I ran PBE+D3(BJ) calculations in SIESTA for 18 crystals that contain zinc, and the table gives their volume per atom and density. The mean atomic mass column is derived from the formulas, not from the calculations.

| crystal | structure | mean atomic mass (u) | volume per atom (Å³) | density (g/cm³) |
|---|---|---|---|---|
| ZnHgTeSe | Pmm2 | 118.1 | 29.15 | 6.7 |
| MgZnCd2Se4 | P1 | 78.8 | 26.98 | 4.8 |
| ZnCdSeS | P3m1 | 72.2 | 24.29 | 4.9 |
| ZnSnP2 | I-42d | 61.5 | 22.86 | 4.5 |
| ZnHgS2 | P6_3mc | 82.5 | 22.26 | 6.2 |
| ZnCl2 | R-3m | 45.4 | 21.16 | 3.6 |
| MgZnCd2S2O2 | Amm2 | 51.3 | 19.22 | 4.4 |
| Zn4S3O | P3m1 | 46.7 | 17.84 | 4.3 |
| ZnSnO2 | Imma | 54.0 | 16.69 | 5.4 |
| ZnSnO2 | P4mm | 54.0 | 16.31 | 5.5 |
| Mg2Zn2Cd2SO5 | Cm | 43.0 | 14.85 | 4.8 |
| ZnCdO2 | P3m1 | 52.4 | 14.28 | 6.1 |
| ZnCdO2 | R3m | 52.4 | 14.26 | 6.1 |
| ZnCdSnO4 | Pmma | 51.5 | 13.28 | 6.4 |
| Zn2Cd2GeSnO8 | Pmm2 | 48.2 | 12.70 | 6.3 |
| MgZnO2 | Ima2 | 30.4 | 12.67 | 4.0 |
| ZnO | wurtzite | 40.7 | 12.16 | 5.6 |
| MgZnO2 | Pmc2_1 | 30.4 | 12.06 | 4.2 |

The mean atomic mass and the volume per atom tend to move together in this set: crystals with a higher mean atomic mass usually have a larger volume per atom. Against this trend, ZnCdO2 (P3m1) has a volume per atom of 14.28 Å³, which is smaller than the 21.16 Å³ of ZnCl2, although its mean atomic mass of 52.4 u is higher than the 45.4 u of ZnCl2.